# Crystals that contain aluminium and their minimum direct gap, volume per atom and density

The minimum direct gap, volume per atom and density given here for 15 crystals that contain aluminium are calculated values, obtained with LAK in VASP. No calculation is involved in the mean atomic mass, which is given by the formula of each crystal.

| crystal | minimum direct gap (eV) | mean atomic mass (u) | volume per atom (Å³) | density (g/cm³) |
|---|---|---|---|---|
| AlIn6As7 (R3m) | 0.5 | 88.60 | 29.0 | 5.07 |
| AlInSbP (Pmm2) | 0.7 | 73.63 | 28.4 | 4.31 |
| Al2SbAs (R3m) | 1.0 | 62.66 | 27.1 | 3.84 |
| LiAlSe2 (R3m) | 1.5 | 47.97 | 23.6 | 3.38 |
| Al3InAs2P2 (Pm) | 2.3 | 50.94 | 23.5 | 3.60 |
| Al2GaInP4 (Pm) | 2.1 | 45.30 | 22.2 | 3.39 |
| Al2GaP3 (P3m1) | 2.9 | 36.10 | 20.9 | 2.87 |
| AlBSbP (P3m1) | 1.6 | 47.63 | 20.0 | 3.95 |
| AlCuS2 (R3m) | 0.3 | 38.66 | 19.2 | 3.34 |
| AlGaPN (P3m1) | 0.2 | 35.42 | 15.5 | 3.79 |
| AlInCdO4 (R3m) | 1.7 | 45.46 | 12.6 | 5.99 |
| ScAl3N4 (Cm) | 4.4 | 22.74 | 11.5 | 3.29 |
| Ga3AlN4 (P3m1) | 3.0 | 36.52 | 11.4 | 5.30 |
| Sc2AlInO6 (R3) | 4.7 | 32.77 | 11.4 | 4.78 |
| ScAl2InO6 (P-3m1) | 4.0 | 30.97 | 10.8 | 4.76 |

Among the crystals listed, AlIn6As7 has the largest volume per atom, at 29.0 Å³, and ScAl2InO6 the smallest, at 10.8 Å³. A general tendency is observed for the volume per atom and the mean atomic mass to rise together. An exception is formed by Al2GaP3 and AlInCdO4: Al2GaP3 has the larger volume per atom (20.9 Å³ against 12.6 Å³), yet its mean atomic mass is lower (36.10 u against 45.46 u).

The ability to make all of these crystals is not demonstrated by such calculations, and some of them are known only on paper.